For 17 crystals that contain lead, the table gives the mean nearest-neighbour distance and density of states near the Fermi level as calculated with r2SCAN in VASP. The column of mean atomic mass is derived from the formula and is not a result of the calculations.

| crystal | mean nearest-neighbour distance (Å) | DOS within 0.2 eV of the Fermi level (states/eV per atom) | mean atomic mass (u) |
|---|---|---|---|
| Si5Pb3 (C222) | 2.631 | 0.430 | 95.25 |
| CuPbSe2 (P4/mmm) | 2.791 | 0.581 | 107.17 |
| Ba3Al2Pb2 (Immm) | 3.112 | 0.328 | 125.76 |
| Ba2FePbO6 (Fm-3m) | 2.154 | 0.126 | 63.37 |
| BaPbSO6 (F-43m) | 1.878 | 1.304 | 52.51 |
| ZnPbSe2 (P4mm) | 2.657 | 0.193 | 107.63 |
| Ba2NbPbO6 (P4/mmm) | 2.217 | 0.053 | 67.08 |
| Ti4AlPbC2 (P-6m2) | 2.333 | 0.335 | 56.21 |
| SrNb2PbO6 (I-42m) | 2.166 | 0.336 | 57.66 |
| PdPb2O3 (Immm) | 2.193 | 0.101 | 94.80 |
| ZrNbSnPbO6 (Imm2) | 2.078 | 0.247 | 60.60 |
| GeSnPb6 (P-42m) | 2.861 | 0.219 | 179.32 |
| Cd4PbSe2S3 (I4mm) | 2.698 | 0.067 | 91.10 |
| LaPb3 (Cu3Au type) | 3.499 | 0.640 | 190.13 |
| Pt2PbO3 (Cmmm) | 2.139 | 0.362 | 107.56 |
| ZnBePb2As4 (I-42m) | 2.418 | 0.052 | 98.56 |
| TiPbSe3 (cubic perovskite) | 2.705 | 0.388 | 98.40 |

The mean atomic mass and the mean nearest-neighbour distance tend to rise together. An exception: Pt2PbO3, with a higher mean atomic mass than Cd4PbSe2S3 (107.56 u against 91.10 u), has a mean nearest-neighbour distance of 2.139 Å, which is smaller than the 2.698 Å of Cd4PbSe2S3.

Whether every crystal listed here can be made is not determined by these calculations, and some are known only as calculated structures.